Effective hole mass and formation energy for a set of crystals that contain aluminium

PBE calculations performed in the unnamed code provide the effective hole mass and formation energy of the 10 crystals that contain aluminium collected here. Whether each of these crystals can actually be made is not established by such calculations. Some are known only on paper.

\begin{tabular}{lrrr}
\hline
crystal & structure & hole mass (mₑ) & formation energy (eV/atom) \\
\hline
Al2B2AsP3 & Amm2 & 0.291 & -0.205 \\
Al6SbAs3P2 & Cm & 0.292 & -0.456 \\
InAlN2 & P3m1 & 0.389 & -0.502 \\
Al2CuAgSe4 & I-4 & 0.392 & -0.615 \\
Sc3Al2N5 & Immm & 0.417 & -1.537 \\
YAl3In2N6 & P3m1 & 0.648 & -0.577 \\
YAlInN3 & P-3m1 & 0.651 & -0.670 \\
AlGaIn2S6 & Cm & 1.218 & -0.661 \\
YAlGaN3 & Cc & 1.284 & -1.074 \\
YAl3Ga2N6 & Cm & 1.423 & -0.966 \\
\hline
\end{tabular}

Effective hole mass and formation energy are negatively correlated in this set: crystals whose effective hole mass is larger mostly have a lower formation energy. This does not apply to every pair. AlGaIn2S6 has a larger effective hole mass than Sc3Al2N5 (1.218 mₑ and 0.417 mₑ) and nevertheless a higher formation energy (-0.661 eV/atom and -1.537 eV/atom).